### Density and volume per atom calculated for crystals of space group Cmce

We calculated the density and volume per atom of 6 crystals of space group Cmce with PBE+D4, using VASP 6.6.1, and collect the results in the table below. The column for the mean atomic mass contains values derived from the chemical formulae, not from the calculations.

\begin{tabular}{lrrr}
\hline
crystal & mean atomic mass (u) & density (g/cm³) & volume per atom (Å³) \\
\hline
I & 126.90 & 5.3 & 39.5 \\
Br & 79.90 & 4.3 & 30.9 \\
P & 30.97 & 2.9 & 17.8 \\
Cl & 35.45 & 2.2 & 27.1 \\
F & 19.00 & 2.1 & 15.1 \\
CS2 & 25.38 & 1.7 & 25.3 \\
\hline
\end{tabular}

A larger volume per atom is, for most of the crystals, accompanied by a higher mean atomic mass. For CS2 and P the trend is reversed: CS2 has the larger volume per atom of the two (25.3 Å³ against 17.8 Å³), while its mean atomic mass is lower (25.38 u against 30.97 u). The largest volume per atom in the table belongs to I (39.5 Å³) and the smallest volume per atom to F (15.1 Å³).